I calculated the distance to the site's neighbours and change in volume per atom for 7 point defects in crystals that contain iron with CHGNet 0.3.0, using the chgnet package, and list the results below.

| crystal | crystal structure | defect | mean distance to neighbours (Å) | change in volume (%) |
|---|---|---|---|---|
| FeNiPt | P3m1 | 11.1% Co, −1% biaxial strain in the (0001) plane | 2.5999 | 0.0 |
| FeGe | P6/mmm | 11.1% Si | 2.4704 | -1.1 |
| LaFe4P12 | Im-3 | 25% Ru | 2.3783 | 2.6 |
| FeCoB2 | Amm2 | 25% Ni, +2% biaxial strain in the (100) plane | 2.1624 | 0.3 |
| FeCo2B | Pnma | 12.5% Mn | 2.1438 | -0.1 |
| FeBO3 | R-3c | Mn-doped, cell of 40 atoms | 2.0915 | 0.4 |
| FeH4Cl2O2 | C2/m | 25% N | 1.0238 | -1.9 |

There is no evident tendency linking change in volume per atom and distance to the site's neighbours among these entries. FeNiPt with 11.1% Co has the largest distance to the site's neighbours in the table, at 2.5999 Å, and FeH4Cl2O2 with 25% N the smallest, at 1.0238 Å.